Table of band gap, density and Poisson's ratio for crystals of space group P-3m1

Listed in this table are 10 crystals of space group P-3m1, together with their band gap, density and Poisson's ratio. All values were calculated with LDA using CP2K.

\begin{tabular}{lrrr}
\hline
crystal & band gap (eV) & density (g/cm³) & Poisson's ratio \\
\hline
Al2SeS & 1.1 & 3.1 & 0.2545 \\
Sc2Se3 & 0.9 & 4.7 & 0.3483 \\
Al2S3 & 0.9 & 2.8 & 0.2707 \\
Mo2Te3Se & 0.4 & 7.7 & 0.2078 \\
Al2Cd2Se5 & 0.3 & 5.3 & 0.3010 \\
In2S3 & 0.3 & 5.0 & 0.2828 \\
Ge2Sb2Se5 & 0.0 & 6.1 & 0.2197 \\
ZrTiS4 & 0.0 & 3.9 & 0.2069 \\
AlAg & 0.0 & 7.0 & 0.3844 \\
GeSnTe4 & 0.0 & 6.9 & 0.3922 \\
\hline
\end{tabular}

At the upper end of the range in Poisson's ratio stands GeSnTe4, with 0.3922. At the lower end stands ZrTiS4, with 0.2069. Comparison of the density with the Poisson's ratio reveals no consistent tendency in either direction.